**Crystals of space group P3m1 and their minimum direct gap, volume per atom and maximum zone-centre phonon frequency without LO shift**

For 10 crystals of space group P3m1, the minimum direct gap, volume per atom and maximum zone-centre phonon frequency without LO shift given below were obtained from r2SCAN+D3(BJ) calculations carried out in VASP 6.6.1.

| crystal | minimum direct gap (eV) | volume per atom (Å³) | max. phonon at Γ, no LO shift (cm⁻¹) |
|---|---|---|---|
| ZrPtSe2S2 | 1.160 | 21.959 | 328.4 |
| Sn4TeS7 | 1.135 | 24.067 | 329.9 |
| Mo2Se3S | 1.214 | 19.770 | 439.1 |
| AlGaInAs3 | 0.693 | 24.287 | 372.8 |
| Ga3InTe4 | 0.847 | 31.684 | 284.5 |
| AlGaInSb3 | 0.248 | 30.677 | 322.1 |
| GaIn3Se3S | 0.939 | 27.426 | 280.2 |
| Mg2AsCl | 1.882 | 22.498 | 353.5 |
| ZrHfSe2S2 | 1.554 | 23.859 | 328.2 |
| Mo2TeSeS2 | 1.224 | 20.235 | 434.8 |

The minimum direct gap ranges from 0.248 eV for AlGaInSb3 to 1.882 eV for Mg2AsCl. Volume per atom and minimum direct gap are negatively correlated in this set: crystals whose volume per atom is larger mostly have a smaller minimum direct gap. This does not apply to every pair. Mg2AsCl has a larger volume per atom than Mo2Se3S (22.498 Å³ and 19.770 Å³) and nevertheless a larger minimum direct gap (1.882 eV and 1.214 eV). A further deviation concerns ZrHfSe2S2. Its volume per atom is larger than that of ZrPtSe2S2 (23.859 Å³ against 21.959 Å³), but its minimum direct gap is nevertheless larger, at 1.554 eV compared with 1.160 eV for ZrPtSe2S2. The 4 crystals that contain indium have a mean minimum direct gap of 0.682 eV, compared with 1.361 eV for the others. Although the volume per atom of AlGaInAs3, 24.287 Å³, is almost equal to that of ZrHfSe2S2, 23.859 Å³, their minimum direct gaps differ clearly, at 0.693 eV and 1.554 eV.